**Results for crystals that contain cadmium: band gaps**

Listed in the table are the band gaps of 11 crystals that contain cadmium, computed with evGW@r2SCAN using the VASP code. Keep in mind that a different method, HSE06, was used to relax the crystal structures before these calculations were done. The mean atomic mass in the table is not a calculated result. It follows directly from the chemical formula.

\begin{tabular}{lrrr}
\hline
crystal & structure & mean atomic mass (u) & band gap (eV) \\
\hline
Cd4Te2SeS & Cm & 102.0 & 1.438 \\
Cd4TeSeS2 & Cm & 90.0 & 1.564 \\
Cd4SeS3 & Cm & 78.1 & 2.074 \\
CdAg2SnS4 & Pmn2\_1 & 71.9 & 1.339 \\
Cd2Ag4GeSnS8 & Pm & 69.0 & 1.546 \\
Cd2Ge2AsP3 & C2 & 67.2 & 1.425 \\
Cd2SnO4 & Pbam & 58.2 & 2.003 \\
Cd2Si2AsP3 & C2 & 56.1 & 1.858 \\
HfCd4SiO8 & P2/m & 56.0 & 2.909 \\
Sr3CdO4 & Pm-3m & 54.9 & 2.207 \\
Cd4SiGeO8 & P2/m & 48.5 & 2.566 \\
\hline
\end{tabular}

If you sort the table by band gap, you will find that a larger band gap generally means a lower mean atomic mass. One exception is worth pointing out: Cd4TeSeS2 has a larger band gap than Cd2Ge2AsP3 (1.564 eV against 1.425 eV), but its mean atomic mass is higher, 90.0 u compared with 67.2 u. We see a further exception when Cd4Te2SeS is compared with CdAg2SnS4. Here Cd4Te2SeS has the larger band gap, 1.438 eV against 1.339 eV for CdAg2SnS4. Its mean atomic mass, however, is higher: 102.0 u for Cd4Te2SeS and 71.9 u for CdAg2SnS4. If we separate out the 4 crystals that contain oxygen, their band gap averages 2.421 eV, against 1.606 eV for the others. Although the band gap is almost equal for Cd4Te2SeS (1.438 eV) and Cd2Ge2AsP3 (1.425 eV), their mean atomic mass differs clearly, 102.0 u against 67.2 u.